### Crystals that contain platinum: density, mean nearest-neighbour distance and formation energy

This brief covers 12 crystals that contain platinum. The density, mean nearest-neighbour distance and formation energy in the table come from my PBE calculations in VASP 6.6.1. Unlike the other columns, the mean atomic mass follows from the formula alone.

```
crystal               density (g/cm³)  mean nearest-neighbour distance (Å)  mean atomic mass (u)  formation energy (eV/atom)
Pt3As2Se2 (I2_13)                10.7                               2.4783                127.58                       -0.16
HgPtPb4 (I422)                   12.5                               3.0706                204.08                       -0.03
NaLiPtH4 (I-4m2)                  4.7                               1.8658                 32.72                       -0.37
TlPt5Pb (P4/mmm)                 17.4                               2.8383                198.14                        0.02
HfPtSi2 (Pmn2_1)                 11.4                               2.5960                107.44                       -0.62
TiAl8Co4NiPt2 (Imm2)              7.5                               2.4960                 59.27                       -0.62
Ni3Pt5Si3Ge (Pm)                 12.7                               2.3653                109.03                       -0.50
Ga2Pd3Pt3 (Fmmm)                 14.3                               2.7733                130.49                       -0.44
Al5NiPt4 (P3m1)                   9.5                               2.5162                 97.39                       -0.71
Na4PdPtF12 (R-3m)                 4.0                               2.0970                 34.52                       -1.99
Ni3PtPb4 (R3m)                   12.5                               2.7516                149.99                        0.12
Be12Pt (I4/mmm)                   4.6                               2.1591                 23.33                       -0.10
```

For mean nearest-neighbour distance, the range runs from 1.8658 Å for NaLiPtH4 up to 3.0706 Å for HgPtPb4. Crystals with a larger mean nearest-neighbour distance mostly have a higher mean atomic mass as well, though not in every case. HfPtSi2 and Pt3As2Se2 do not fit the tendency. With 2.5960 Å against 2.4783 Å, HfPtSi2 has the larger mean nearest-neighbour distance, while its mean atomic mass of 107.44 u is lower than the 127.58 u of Pt3As2Se2.